Crystals that contain silicon and their formation energy, density of states near the Fermi level and volume per atom

The table lists 8 crystals that contain silicon together with their formation energy, density of states near the Fermi level and volume per atom, as calculated with rev-vdW-DF2 in VASP. The mean atomic mass is not a calculated result. It follows directly from the formula.

```json
[
  {"crystal": "Si6O (P-31m)", "formation energy (eV/atom)": 0.2915, "DOS within 0.2 eV of the Fermi level (states/eV per atom)": 0.351, "mean atomic mass (u)": 26.4, "volume per atom (Å³)": 14.134},
  {"crystal": "MoSiSnO6 (R3)", "formation energy (eV/atom)": -2.0163, "DOS within 0.2 eV of the Fermi level (states/eV per atom)": 0.357, "mean atomic mass (u)": 37.6, "volume per atom (Å³)": 11.430},
  {"crystal": "Zr2Si3GeC4 (P3m1)", "formation energy (eV/atom)": -0.1044, "DOS within 0.2 eV of the Fermi level (states/eV per atom)": 0.174, "mean atomic mass (u)": 38.7, "volume per atom (Å³)": 13.765},
  {"crystal": "SiSnC2 (Pmm2)", "formation energy (eV/atom)": 0.6989, "DOS within 0.2 eV of the Fermi level (states/eV per atom)": 0.341, "mean atomic mass (u)": 42.7, "volume per atom (Å³)": 14.867},
  {"crystal": "TaSiC2 (P3m1)", "formation energy (eV/atom)": -0.0190, "DOS within 0.2 eV of the Fermi level (states/eV per atom)": 0.288, "mean atomic mass (u)": 58.3, "volume per atom (Å³)": 12.330},
  {"crystal": "Cd2Si2P3I3 (Cm)", "formation energy (eV/atom)": -0.1632, "DOS within 0.2 eV of the Fermi level (states/eV per atom)": 0.219, "mean atomic mass (u)": 75.5, "volume per atom (Å³)": 25.046},
  {"crystal": "SiPbSe3 (R3m)", "formation energy (eV/atom)": -0.2533, "DOS within 0.2 eV of the Fermi level (states/eV per atom)": 0.238, "mean atomic mass (u)": 94.4, "volume per atom (Å³)": 25.276},
  {"crystal": "Nb3Pt3Si2GeSn (Pm)", "formation energy (eV/atom)": -0.4019, "DOS within 0.2 eV of the Fermi level (states/eV per atom)": 0.447, "mean atomic mass (u)": 111.1, "volume per atom (Å³)": 17.457}
]
```

The volume per atom ranges from 11.430 Å³ for MoSiSnO6 up to 25.276 Å³ for SiPbSe3. On the whole, the mean atomic mass follows the volume per atom upward, although some crystals may not fit the trend. Compare Si6O with TaSiC2. The volume per atom is larger for Si6O (14.134 Å³ against 12.330 Å³), but the mean atomic mass of Si6O is lower (26.4 u against 58.3 u).